**Computed band gap and effective hole mass of crystals of 5 elements**

We ran r2SCAN calculations in VASP 6.6.1 on 14 crystals of 5 elements, and the table shows the resulting band gap and effective hole mass. These calculations start from structures that had already been relaxed with PBE. The mean atomic mass in the table was not calculated but simply worked out from each formula.

```
crystal        structure  band gap (eV)  mean atomic mass (u)  hole mass (mₑ)
Na2LiC3N3O3           Cm            5.0                 14.91             2.5
Na2AlInSi4O12         C2            4.9                 24.61             2.7
CsRbScInF6         F-43m            4.4                 49.21             1.3
NaLiTaNbO6            R3            3.6                 39.98             3.1
ZrHfTiGeO8           I-4            3.6                 43.18             2.2
Hg3WPb3Sb2O14       P321            2.1                 81.51             1.6
ZrTiSiSnO8           P-1            2.0                 34.49             1.8
MgZnCd6Se5S3          Cm            1.3                 78.45             0.4
ScAlGaBP4             P1            1.1                 34.55             0.8
Al2In2SbAsP2        Pmm2            1.0                 67.78             0.2
Mg3Sn2PbSe3S3         Cm            0.8                 70.89             0.3
Li2Pt4BiAsO8        P4mm            0.8                 75.38             0.6
AlInBAs2P         C222_1            0.8                 55.57             0.2
Na2InAgH4O4        I-42m            0.8                 28.06             0.3
```

As a rule of thumb for this table, a larger effective hole mass goes along with a larger band gap, though not in every case. The tendency does not hold for Li2Pt4BiAsO8 and Al2In2SbAsP2. Although the effective hole mass of Li2Pt4BiAsO8 is larger (0.6 mₑ against 0.2 mₑ), its band gap is smaller than that of Al2In2SbAsP2 (0.8 eV against 1.0 eV). Splitting the table helps here: the 8 crystals that contain oxygen reach a mean effective hole mass of 1.9 mₑ, and the remaining ones 0.5 mₑ.